### Computed substitution energy and change in volume per atom of point defects in crystals that contain silicon

The substitution energy and change in volume per atom in the following table were computed in the unnamed plane-wave code with PBEsol, for 10 point defects in crystals that contain silicon.

```
crystal     crystal structure                      defect  substitution energy (eV)  change in volume (%)
Ru4Si3Ge                   R3  Sb-doped, cell of 32 atoms                     2.112                   2.2
Ni2PtIrSi4                 Pm  Al-doped, cell of 32 atoms                     1.617                   1.6
Zr5Si3               P6_3/mcm  Sb-doped, cell of 48 atoms                     0.425                   0.9
Hf2Ni2Si3                Cmcm  As-doped, cell of 28 atoms                     0.847                   0.7
SiGe2Sn                 P-4m2  As-doped, cell of 32 atoms                     0.327                   0.6
SiC                       R3m   O-doped, cell of 70 atoms                    -0.193                   0.1
Ta2W2Si7Ge                 Cm  As-doped, cell of 48 atoms                    -0.179                   0.0
NbNiSi           half-Heusler  Ta-doped, cell of 24 atoms                     0.105                   0.0
TiReSi                  P-62m   V-doped, cell of 27 atoms                     0.532                  -0.1
CoNi3Si8                 Cmmm  Fe-doped, cell of 24 atoms                    -0.421                  -0.6
```

Looking down the columns, the crystals with the larger change in volume per atom usually also have the higher substitution energy. Compare O-doped SiC and V-doped TiReSi: the change in volume per atom is larger for O-doped SiC (0.1 %, against -0.1 %), but the substitution energy is lower (-0.193 eV, against 0.532 eV).

All defects here are neutral. Their energies refer to atoms exchanged with the pure elements.